# Crystals that contain tungsten: calculated densities of states near the Fermi level

The values of densities of states near the Fermi level below were calculated, not measured. They cover 7 crystals that contain tungsten and were obtained with PBEsol+SOC in GPAW 26.7.0. The crystal structures were relaxed beforehand with PBEsol. The formula of each crystal fixes its mean atomic mass. The calculations play no part in it.

```
crystal,structure,DOS within 0.2 eV of the Fermi level (states/eV per atom),mean atomic mass (u)
NbWO4,Cmmm,0.5,56.79
AgW,CsCl type,1.2,145.86
AgW,R-3m,0.6,145.86
AgW,Cmmm,0.7,145.86
WMoN2,P-3m1,0.4,76.95
WMoN,I4_1md,0.6,97.93
WSiC2,P3m1,0.3,58.99
```

The density of states near the Fermi level ranges from 0.3 states/eV per atom for WSiC2 to 1.2 states/eV per atom for AgW (CsCl type). As a tendency, a higher density of states near the Fermi level goes with a higher mean atomic mass. One exception involves NbWO4 and WMoN2. Of the two, NbWO4 has the higher density of states near the Fermi level, 0.5 states/eV per atom to 0.4 states/eV per atom. Its mean atomic mass, at 56.79 u, is lower than the 76.95 u of WMoN2. The mean density of states near the Fermi level is 0.8 states/eV per atom among the 3 crystals that contain silver. It is 0.5 states/eV per atom among the others.